Calculated work function and mean nearest-neighbour distance of films that contain lanthanum

Listed below are the work function and mean nearest-neighbour distance of 12 films that contain lanthanum. All values were obtained from PBE calculations in CP2K.

```json
[
  {"crystal": "LaC2(110)", "crystal structure": "I4/mmm", "film": "11.2 Å", "work function (eV)": 2.5, "mean nearest-neighbour distance (Å)": 1.7436},
  {"crystal": "LaGaCu(11-20)", "crystal structure": "–", "film": "8 Å, Cu at the surface", "work function (eV)": 3.3, "mean nearest-neighbour distance (Å)": 2.6812},
  {"crystal": "LaPdRuSn2(100)", "crystal structure": "I-4m2", "film": "8.9 Å", "work function (eV)": 3.7, "mean nearest-neighbour distance (Å)": 2.7018},
  {"crystal": "LaGaSi(11-20)", "crystal structure": "–", "film": "8 Å, Si at the surface", "work function (eV)": 3.8, "mean nearest-neighbour distance (Å)": 2.7300},
  {"crystal": "LaGaGe(11-20)", "crystal structure": "–", "film": "8 Å, Ge at the surface", "work function (eV)": 3.7, "mean nearest-neighbour distance (Å)": 2.7617},
  {"crystal": "LaGa2(11-20)", "crystal structure": "P6/mmm", "film": "10.7 Å", "work function (eV)": 3.8, "mean nearest-neighbour distance (Å)": 2.8011},
  {"crystal": "LaLu2Se3(001)", "crystal structure": "–", "film": "9 Å, Lu at the surface", "work function (eV)": 3.0, "mean nearest-neighbour distance (Å)": 2.8737},
  {"crystal": "LaSe(001)", "crystal structure": "–", "film": "9 Å, La at the surface", "work function (eV)": 2.5, "mean nearest-neighbour distance (Å)": 2.9687},
  {"crystal": "LaGa2Bi3(001)", "crystal structure": "–", "film": "10 Å, Ga at the surface", "work function (eV)": 4.7, "mean nearest-neighbour distance (Å)": 3.1707},
  {"crystal": "LaLu2Bi3(001)", "crystal structure": "–", "film": "10 Å, Lu at the surface", "work function (eV)": 4.1, "mean nearest-neighbour distance (Å)": 3.2032},
  {"crystal": "LaBi(001)", "crystal structure": "–", "film": "10 Å, La at the surface", "work function (eV)": 3.7, "mean nearest-neighbour distance (Å)": 3.2763},
  {"crystal": "NaLa2Tl3(110)", "crystal structure": "–", "film": "8 Å, La at the surface", "work function (eV)": 3.2, "mean nearest-neighbour distance (Å)": 3.3314}
]
```

For the 3 crystals that contain bismuth, the mean work function is 4.2 eV. For the remaining crystals it is 3.3 eV. The work function and the mean nearest-neighbour distance show no systematic relation here.